The following table reports calculated values of the basal-plane phonon-limited resistivity at 300 K and formation energy for 8 crystals of space group P6/mmm, obtained at the PBEsol level in the unnamed plane-wave code.

| crystal | basal-plane phonon-limited resistivity at 300 K (μΩ cm) | formation energy (eV/atom) |
|---|---|---|
| Cu2W | 34.70 | 0.35 |
| Nb4Al3 | 79.62 | -0.27 |
| SrGa2 | 24.84 | -0.52 |
| LaPt5 | 29.75 | -0.73 |
| SrGa2Pt3 | 33.51 | -0.87 |
| HfB2 | 4.46 | -1.08 |
| ZrB2 | 4.50 | -1.08 |
| TiB2 | 5.99 | -1.13 |

The data suggest that the formation energy is generally higher in crystals whose basal-plane phonon-limited resistivity at 300 K is higher. One pair that goes against it is SrGa2Pt3 and SrGa2. Although SrGa2Pt3 has the higher basal-plane phonon-limited resistivity at 300 K, 33.51 μΩ cm compared with 24.84 μΩ cm, its formation energy of -0.87 eV/atom is lower than the -0.52 eV/atom of SrGa2. A mean basal-plane phonon-limited resistivity at 300 K of 4.98 μΩ cm is found for the 3 crystals that contain boron, whereas the others reach an average of 40.48 μΩ cm.